### Table of Fermi velocity and elastic constant C33 for crystals that contain molybdenum

For 12 crystals that contain molybdenum, we calculated the Fermi velocity and elastic constant C33 with HSE06, using the unnamed code, and gathered the results in the table.

| crystal | structure | mean Fermi velocity (×10⁵ m/s) | C33 (GPa) |
|---|---|---|---|
| Rh2WMo | P4/mmm | 8.584 | 545.2 |
| AlCu2Mo | P4/mmm | 8.189 | 198.8 |
| NbWMo2 | P4/mmm | 7.936 | 503.0 |
| NbVMo2 | P4/mmm | 7.212 | 403.3 |
| RuMoGe | P-6m2 | 6.704 | 526.7 |
| Pt2WMo | P4/mmm | 5.423 | 520.7 |
| Ti2AlMo | P4/mmm | 4.873 | 223.6 |
| V3Mo | P4/mmm | 4.816 | 253.9 |
| NbRuMo2 | P4/mmm | 4.578 | 402.9 |
| InMo3 | P4/mmm | 4.223 | 229.2 |
| WMoN2 | P3m1 | 4.087 | 690.2 |
| Cu2Mo | P6/mmm | 3.864 | 441.1 |

In this table, Fermi velocity and elastic constant C33 show no clear connection. Among the 4 crystals that contain tungsten, the mean elastic constant C33 is 564.8 GPa. The remaining crystals average 334.9 GPa. WMoN2 has the highest elastic constant C33 in the table, at 690.2 GPa, and AlCu2Mo the lowest, at 198.8 GPa.